# Films that contain indium compared by band gap, ionisation energy and electron affinity

For 10 films that contain indium, band gap, ionisation energy and electron affinity were calculated with revTPSS, using VASP. The results are collected below. The calculations start from structures that had already been relaxed with PBE.

| crystal | crystal structure | film | band gap (eV) | ionisation energy (eV) | electron affinity (eV) |
|---|---|---|---|---|---|
| YSc2In2N5(110) | I4mm | 9.4 Å | 0.41 | 3.79 | 3.37 |
| InN(110) | zinc blende | 8.9 Å | 0.46 | 5.17 | 4.71 |
| YScInN3(110) | I4mm | 9.5 Å | 0.78 | 3.68 | 2.90 |
| Al3In2N5(11-20) | – | 8 Å, In at the surface | 0.91 | 4.83 | 3.92 |
| Ga3InAs4(010) | Cm | 6.2 Å | 0.95 | 5.32 | 4.37 |
| InP(110) | zinc blende | 12.6 Å | 1.13 | 5.19 | 4.06 |
| In2CdSe4(101) | I-42m | 10.6 Å | 1.20 | 5.87 | 4.67 |
| GaInP2(100) | Pmn2_1 | 8.1 Å | 1.80 | 5.46 | 3.65 |
| AlInSbN3(100) | – | 10 Å, Sb at the surface | 1.87 | 5.07 | 3.20 |
| YIn3O6(0001) | – | 10 Å, Y at the surface | 1.90 | 3.63 | 1.73 |

At 4.71 eV, the electron affinity of InN(110) is the largest in the table. At 1.73 eV, that of YIn3O6(0001) is the smallest. Crystals with higher ionisation energies mostly have larger electron affinities as well.

Compare GaInP2(100) and InN(110). With 5.46 eV, the ionisation energy of GaInP2(100) is higher than the 5.17 eV of InN(110), yet its electron affinity, 3.65 eV, is smaller than 4.71 eV. Averaged over the 3 crystals that contain yttrium, the electron affinity is 2.67 eV. For the remaining crystals it is 4.08 eV.